### Calculated values of elastic constant C44 and mean nearest-neighbour distance for crystals that contain boron

For 15 crystals that contain boron, the elastic constant C44 and mean nearest-neighbour distance were calculated with SevenNet-0 using SevenNet, and the results are given in the table. The mean atomic mass is not a result of the calculations but follows directly from the chemical formula.

```
crystal	structure	C44 (GPa)	mean nearest-neighbour distance (Å)	mean atomic mass (u)
AlGaBAs3	P3m1	29.6	2.292	55
Ti6GaBSb	P-6	54.3	2.550	54
RbZn2BBr2O3	R32	5.7	1.985	48
Ni3B	R-3c	44.8	1.920	47
Sc2InBN4	P4/mmm	70.7	1.861	34
BSbO4	P3_121	27.5	1.554	33
AlB2AsP2	I-4m2	47.7	2.083	31
Al4GaBN6	P3m1	74.1	1.818	23
AlGaB2N4	P3m1	101.2	1.654	22
ScAl4BN6	P3m1	53.1	1.829	21
B8AsP3N4	R3m	88.8	1.678	19
B2PN	P3m1	85.9	1.691	17
B2PN	R3m	87.2	1.687	17
AlB4N5	R3m	134.6	1.568	14
BN	zinc blende	311.8	1.567	12
```

Values of the elastic constant C44 range from 5.7 GPa for RbZn2BBr2O3 to 311.8 GPa for BN. An inverse relation between mean atomic mass and elastic constant C44 is seen: the crystals with a higher mean atomic mass mostly show a lower elastic constant C44. Counter to the trend, Ti6GaBSb shows an elastic constant C44 of 54.3 GPa, which is higher than the 27.5 GPa found for BSbO4, even though Ti6GaBSb has the higher mean atomic mass (54 u against 33 u). In the comparison of AlGaB2N4 with B2PN (P3m1), a similar deviation is observed. The higher mean atomic mass is found for AlGaB2N4, with 22 u against 17 u, while the elastic constant C44 of AlGaB2N4, 101.2 GPa, is higher than the 85.9 GPa calculated for B2PN (P3m1). A mean elastic constant C44 of 111.9 GPa is obtained for the 9 crystals that contain nitrogen, and one of 34.9 GPa for the rest.